Crystals that contain silicon: formation energy and volume per atom

The table lists the formation energy and volume per atom of 14 crystals that contain silicon, all calculated with PBEsol in VASP 6.6.1.

\begin{tabular}{lrrr}
\hline
crystal & structure & formation energy (eV/atom) & volume per atom (Å³) \\
\hline
CdSiB4 & Pmmm & 0.52 & 9.991 \\
MgCo2Si & Heusler & -0.36 & 11.212 \\
Ru2SiGe & Heusler & -0.49 & 12.914 \\
TiNbMoSi6 & P2 & -0.64 & 13.799 \\
VWSi & P-62m & -0.31 & 13.876 \\
CoNiPdRuSi8 & Cm & -0.44 & 13.965 \\
Ta2NiPtSi2 & P2\_1/m & -0.77 & 14.020 \\
Ti2VSi2 & P4/mbm & -0.77 & 14.177 \\
NiRu3Si8 & R-3m & -0.37 & 14.329 \\
HfTi2Si3 & Cmmm & -0.57 & 15.104 \\
ZrTi2PdSi4 & Pm & -0.68 & 15.239 \\
HfNb3Si4 & Pm & -0.70 & 15.510 \\
Tl3SiF7 & P4/mbm & -2.45 & 16.328 \\
ZrTi2Si3O12 & P1 & -2.99 & 16.373 \\
\hline
\end{tabular}

The table shows a tendency for the formation energy to decrease as the volume per atom increases. NiRu3Si8 and TiNbMoSi6 run against this trend: NiRu3Si8 has the larger volume per atom (14.329 Å³ against 13.799 Å³), yet its formation energy is higher, −0.37 eV/atom against −0.64 eV/atom. At the top of the range in volume per atom stands ZrTi2Si3O12 with 16.373 Å³. At the bottom stands CdSiB4 with 9.991 Å³.